Table of formation energy and density for crystals of four elements

Calculations with PBE, performed in VASP, provide the formation energy and density of the 8 crystals of four elements shown below.

```
crystal             formation energy (eV/atom)  density (g/cm³)
MgZn3Cd2O6 (P3m1)                       −1.459              5.4
Ba8Pb2AsP (Amm2)                        −0.584              5.3
Li4Tl2TeC (R-3m)                         0.141              6.0
VBi2PO8 (I-4)                           −1.936              6.9
Fe3CoNi4Pt4 (Pmm2)                      −0.150             13.3
CoPdIr2Si8 (R-3m)                       −0.415              7.1
Zn2GeAsP (P4mm)                          0.103              4.9
VCo2Ni2Mo (C2)                          −0.087              9.0
```

No clear relation between the formation energy and the density is apparent in this table. For the 3 crystals that contain cobalt, the mean density comes to 9.8 g/cm³, whereas the other crystals average 5.7 g/cm³. At 13.3 g/cm³, Fe3CoNi4Pt4 has the highest density in the table, and Zn2GeAsP, at 4.9 g/cm³, has the lowest.

In most cases, PBE slightly overestimates volumes and therefore slightly underestimates densities.